## Calculated defect formation energy and maximum shift of a host atom for point defects in crystals that contain ruthenium

Using SevenNet 0.13.0 with SevenNet-l3i5, we computed the defect formation energy and maximum shift of a host atom of 12 point defects in crystals that contain ruthenium. The table gives the values.

\begin{tabular}{lrrrr}
\hline
crystal & crystal structure & defect & defect formation energy (eV) & max. shift of a host atom (Å) \\
\hline
Ba2TiRuO6 & P4/mmm & Ru-on-Ti antisite, cell of 40 atoms & 6.8 & 0.028 \\
TiRu & CsCl type & Ti-on-Ru antisite, cell of 32 atoms & 3.1 & 0.055 \\
Al3Ru2 & I4/mmm & Al vacancy (next to 6 Al and 8 Ru), cell of 44 atoms & 2.4 & 0.399 \\
Ta4Ru3W & I4/mmm & Ru vacancy (14-fold site), cell of 31 atoms & 1.8 & 0.114 \\
MgRuSn4 & I4/mcm & Mg interstitial, cell of 25 atoms & 1.3 & 0.295 \\
Al2CoRu & P4/mmm & Ru vacancy, cell of 31 atoms & 1.1 & 0.024 \\
Al6CuRu5 & Cmmm & Ru vacancy (site 2 of 3), cell of 23 atoms & 1.1 & 0.099 \\
Al2NiRu & Heusler & Ru vacancy, cell of 31 atoms & 0.9 & 0.012 \\
ZnRu2Ge & P4/mmm & Zn-on-Ge antisite, cell of 32 atoms & 0.5 & 0.078 \\
Al2Ru & I4/mmm & Al-on-Ru antisite, cell of 27 atoms & 0.3 & 0.064 \\
RuSi & P2\_13 & Ru vacancy, cell of 31 atoms & 0.1 & 0.140 \\
IrRu & WC type & Ru-on-Ir antisite, cell of 36 atoms & 0.0 & 0.008 \\
\hline
\end{tabular}

No clear trend linked the defect formation energy to the maximum shift of a host atom in this set of crystals. The defect formation energy was highest for the Ru-on-Ti antisite in Ba2TiRuO6 (6.8 eV) and lowest for the Ru-on-Ir antisite in IrRu (0.0 eV).